Data set on films with (010) faces, with ionisation energy and minimum direct gap

Listed are 13 films with (010) faces with their ionisation energy and minimum direct gap, as calculated in GPAW with HSE06@PBE. Relaxation of the structures had been done with PBE, ahead of the calculations listed here.

| crystal | crystal structure | film | ionisation energy (eV) | minimum direct gap (eV) |
|---|---|---|---|---|
| Si2Sn(010) | Imm2 | 12.4 Å, H-capped | 4.76 | 1.176 |
| ZnSb(010) | Pbca | 7.8 Å | 4.86 | 1.227 |
| ZrGeO4(010) | Cmmm | 6.8 Å | 8.82 | 3.568 |
| Ga3As2P(010) | Imm2 | 18.0 Å | 5.35 | 1.628 |
| K2NaAlAs2(010) | Ibam | 7.6 Å | 2.34 | 1.425 |
| ZrHf3O8(010) | Cmmm | 10.4 Å | 8.21 | 4.727 |
| ZnCdO2(010) | Pmc2_1 | 6.1 Å | 7.21 | 2.255 |
| Mg2ZnSi3N6(010) | Cm | 13.8 Å | 5.50 | 2.510 |
| ZnCd3Te2Se2(010) | Cm | 8.9 Å | 5.98 | 2.091 |
| SiGeO4(010) | Pc | 21.4 Å | 9.45 | 4.728 |
| Al2GaAs2P(010) | Imm2 | 12.0 Å | 5.67 | 2.320 |
| SiGeN2O(010) | Cc | 11.4 Å | 7.52 | 3.758 |
| ZnWO4(010) | P2/c | 11.6 Å | 8.54 | 4.898 |

Where the minimum direct gap was larger, the ionisation energy was mostly higher too. The comparison of ZrHf3O8(010) with ZrGeO4(010) ran the other way. With 4.727 eV against 3.568 eV, ZrHf3O8(010) had the larger minimum direct gap, yet its ionisation energy of 8.21 eV was lower than the 8.82 eV of ZrGeO4(010). The highest ionisation energy was found for SiGeO4(010), at 9.45 eV. The lowest ionisation energy was that of K2NaAlAs2(010), at 2.34 eV.